**Calculated density and volume per atom of crystals of space group R3m**

Here we give the density and volume per atom of 11 crystals of space group R3m. The values come from PBEsol calculations in the unnamed plane-wave code. The mean atomic mass is not a calculated result. It follows from the formula.

```
crystal     mean atomic mass (u)  density (g/cm³)  volume per atom (Å³)
Ge4Sn5Pb                     109            5.943                  30.5
Cu3Pd3Sn2                     93           10.429                  14.9
Si5C3                         22            3.000                  12.2
RbNbO3                        45            5.600                  13.4
Ti7C3N4                       31            5.305                   9.5
K2Li2AsBr                     41            2.099                  32.6
TiSi4C5                       22            3.380                  10.8
LiTlIBr                      105            5.847                  29.7
Sc2Al2SnC2                    41            3.974                  17.1
Si7Ge3Sn4                     64            4.343                  24.3
ZnInPTe                       85            5.288                  26.6
```

Of all crystals here, K2Li2AsBr has the largest volume per atom. Its value is 32.6 Å³. The smallest volume per atom belongs to Ti7C3N4, with 9.5 Å³. As a rule, the volume per atom is larger where the mean atomic mass is higher. The rule does not always hold. K2Li2AsBr and Cu3Pd3Sn2 are a counterexample. With 93 u against 41 u, Cu3Pd3Sn2 has the higher mean atomic mass. But its volume per atom is smaller: 14.9 Å³, against 32.6 Å³ for K2Li2AsBr. The mean volume per atom is 12.4 Å³ for the 4 crystals that contain carbon, and 24.6 Å³ for the rest.